Mean nearest-neighbour distance and surface energy in films that contain palladium

The table below lists the mean nearest-neighbour distance and surface energy of 10 films that contain palladium, all of which I calculated with PBEsol in VASP 6.6.1.

```
crystal          crystal structure    film  mean nearest-neighbour distance (Å)  surface energy (J/m²)
NbPdSi(001)                   Pnma   7.4 Å                                 2.50                  2.515
Al2Pd(311)            antifluorite   3.6 Å                                 2.43                  1.673
Pd4Se(001)                 P-42_1c   8.5 Å                                 2.45                  1.421
Pd7Se2(010)                 P2_1/c  10.7 Å                                 2.41                  1.257
NiPdSi2(110)                  Pmm2   9.1 Å                                 2.35                  1.008
AuPd2Sn2(11-20)               P3m1   8.9 Å                                 2.68                  0.952
PdSb(11-20)              NiAs type  12.3 Å                                 2.68                  0.905
PdPtBiSb(11-20)               P3m1   4.2 Å                                 2.62                  0.619
PdSb2(111)                    Pa-3   3.7 Å                                 2.78                  0.539
In4AuPdSb4(010)               C222   5.9 Å                                 2.78                  0.478
```

I see a general tendency for the mean nearest-neighbour distance to be smaller in crystals whose surface energy is higher. Compare NbPdSi(001) and NiPdSi2(110). Although the surface energy of NbPdSi(001) (2.515 J/m²) is higher than that of NiPdSi2(110) (1.008 J/m²), the mean nearest-neighbour distance of NbPdSi(001) (2.50 Å) is larger than that of NiPdSi2(110) (2.35 Å). Taking only the 4 crystals that contain antimony, I get a mean surface energy of 0.635 J/m². For the rest the mean is 1.471 J/m². The surface energy ranges from 0.478 J/m² for In4AuPdSb4(010) to 2.515 J/m² for NbPdSi(001).